# Lattice parameter c and elastic constant C44 of crystals of space group I4_1md

The table below lists the lattice parameter c and elastic constant C44 of 9 crystals of space group I4_1md, calculated with r2SCAN in GPAW.

| crystal | c (Å) | C44 (GPa) |
|---|---|---|
| NbAs | 11.7647 | 90.1 |
| Ga2TeSe2 | 10.8214 | 20.3 |
| LaAlGe | 14.7792 | 58.2 |
| TaS | 11.2037 | 103.2 |
| TaAs | 11.7393 | 94.5 |
| NbS | 11.3084 | 100.7 |
| Ga2TeS2 | 10.2529 | 23.9 |
| WP | 11.1859 | 121.2 |
| NbP | 11.4606 | 108.2 |

Knowing the lattice parameter c of one of these crystals doesn't tell you much about its elastic constant C44.